The following table gives calculated band gap and effective hole mass for 10 crystals of four elements. The calculations used LDA and were carried out with CP2K 2026.2. All calculations start from structures previously relaxed with r2SCAN.

| crystal | structure | band gap (eV) | hole mass (mₑ) |
|---|---|---|---|
| Mg4ScAlO7 | P6_3/mmc | 3.35 | 1.28 |
| ScZnAlO4 | Imma | 3.31 | 1.00 |
| MgZrTiO5 | Amm2 | 2.93 | 2.88 |
| Sc2AlIn3N6 | C2/m | 1.91 | 0.48 |
| LaScAl2O6 | P4/mmm | 1.89 | 0.74 |
| ScZnInO4 | R3m | 1.69 | 1.90 |
| Sc3Ga3In2N8 | Pm | 1.33 | 0.80 |
| Al2Ga2As3P | P-4m2 | 1.07 | 0.18 |
| YScInN3 | Cm | 0.90 | 0.45 |
| MgCu2SiSe4 | Pmn2_1 | 0.69 | 0.33 |

As a tendency, the band gap is larger for crystals whose effective hole mass is larger. MgZrTiO5 and Mg4ScAlO7 run against the tendency: with an effective hole mass of 2.88 mₑ against 1.28 mₑ, MgZrTiO5 has the larger effective hole mass, whereas its band gap, 2.93 eV against 3.35 eV, is smaller. The mean effective hole mass is 1.56 mₑ for the 5 crystals that contain oxygen and 0.45 mₑ for the rest of the table. Values of the effective hole mass lie between 0.18 mₑ, for Al2Ga2As3P, and 2.88 mₑ, for MgZrTiO5.